This table contains calculated values of distance to the site's neighbours and change in volume per atom for 12 sulfur-doped crystals. All calculations were done in Quantum ESPRESSO using PBEsol.

| crystal | crystal structure | defect | mean distance to neighbours (Å) | change in volume (%) |
|---|---|---|---|---|
| Al3B5N8 | Cm | S-doped, cell of 32 atoms | 1.977 | 7.2 |
| CaTiO3 | Pnma | S-doped, cell of 40 atoms | 2.268 | 3.9 |
| YSc2N3 | P2/m | S-doped, cell of 24 atoms | 2.470 | 3.7 |
| GaInN2 | P3m1 | S-doped, cell of 36 atoms | 2.425 | 3.6 |
| YScN2 | P4/mmm | S-doped, cell of 32 atoms | 2.513 | 2.7 |
| YB2 | P6/mmm | S-doped, cell of 24 atoms | 2.097 | 1.3 |
| GaInAsP | Pmm2 | S-doped, cell of 32 atoms | 2.556 | 1.0 |
| GaIn5As5P | P3m1 | S-doped, cell of 36 atoms | 2.630 | 0.3 |
| AlGaPN | P3m1 | S-doped, cell of 36 atoms | 2.328 | 0.0 |
| PbSe | rock salt | S-doped, cell of 32 atoms | 2.998 | -0.6 |
| Y2HSe2I | Pmm2 | S-doped, cell of 24 atoms | 2.897 | -0.9 |
| ZrSiSe | P4/nmm | S-doped, cell of 24 atoms | 2.661 | -0.9 |

A larger change in volume per atom usually goes together with a smaller distance to the site's neighbours in this table. This does not hold for S-doped YSc2N3 and S-doped YB2: S-doped YSc2N3 has the larger change in volume per atom of the two, 3.7 % compared with 1.3 %, while its distance to the site's neighbours of 2.470 Å is larger than the 2.097 Å of S-doped YB2. The distance to the site's neighbours ranges from 1.977 Å for S-doped Al3B5N8 to 2.998 Å for S-doped PbSe. For the 3 crystals that contain selenium, the mean distance to the site's neighbours is 2.852 Å. The rest have a mean of 2.363 Å.